The formation energy and volume per atom of 11 crystals that contain sodium are shown below. They were computed with VASP at the HSE06 level. The mean atomic mass was not computed in the calculations. It is derived from the formula.

```
crystal               mean atomic mass (u)  formation energy (eV/atom)  volume per atom (Å³)
CsNa2Bi (Heusler)                       97                       -0.40                 34.25
NaGa2AgSe4 (I-4)                        73                       -0.78                 26.00
NaAl2AgSe4 (I-4)                        63                       -0.97                 25.62
Na4TiZn2SnSe6S2 (Cm)                    58                       -0.98                 25.02
Na3PSe4 (I-43m)                         52                       -0.86                 24.57
KNaTaNbO6 (Pmmm)                        43                       -2.69                 12.42
NaFeSb2O6 (R3)                          42                       -1.51                 14.25
KNaNb2O6 (P4/mmm)                       34                       -2.63                 12.37
NaScS2 (R-3m)                           33                       -1.94                 20.14
Na2InH4O4F (P4/nmm)                     21                       -1.52                 12.66
NaN3 (R-3m)                             16                       -0.06                 14.87
```

The volume per atom and the mean atomic mass tend to rise together. A larger volume per atom usually goes with a higher mean atomic mass. The tendency does not hold for NaScS2 and KNaTaNbO6. The volume per atom of NaScS2 is larger: 20.14 Å³ against 12.42 Å³. But its mean atomic mass is lower: 33 u against 43 u. Of the crystals in the table, CsNa2Bi has the largest volume per atom, at 34.25 Å³. KNaNb2O6 has the smallest, at 12.37 Å³. The mean volume per atom is 12.93 Å³ for the 4 crystals that contain oxygen. It is 24.35 Å³ for the rest.